# Table of electron affinity and band gap for films with (001) faces

The following table gives electron affinity and band gap for 8 films with (001) faces. The values were obtained with HSE06@PBE, as implemented in GPAW. Before these calculations, all structures had been relaxed with PBEsol.

| crystal | crystal structure | film | electron affinity (eV) | band gap (eV) |
|---|---|---|---|---|
| PdPtSe2S2(001) | P2_1/c | 11.2 Å | 4.858 | 0.5 |
| PbTe(001) | rock salt | 16.1 Å | 3.578 | 1.1 |
| Ag2CO3(001) | P2_1/m | 14.8 Å | 5.127 | 2.2 |
| Pb2P2S7(001) | C2 | 21.8 Å | 3.511 | 2.8 |
| ZrSO(001) | P2_13 | 11.4 Å | 2.211 | 3.2 |
| HfSO(001) | P2_13 | 8.4 Å | 2.463 | 3.3 |
| AlHO2(001) | Pa-3 | 7.1 Å | 2.402 | 5.8 |
| RbLiF2(001) | C2/c | 7.7 Å | 0.763 | 7.1 |

The largest electron affinity belongs to Ag2CO3(001) (5.127 eV). The smallest belongs to RbLiF2(001) (0.763 eV). The electron affinity and the band gap tend to run in opposite directions: a larger electron affinity usually comes with a smaller band gap. Ag2CO3(001) and PdPtSe2S2(001) run against this tendency. The electron affinity is 5.127 eV for Ag2CO3(001) and 4.858 eV for PdPtSe2S2(001), but the band gap of Ag2CO3(001), 2.2 eV, is larger than that of PdPtSe2S2(001), 0.5 eV.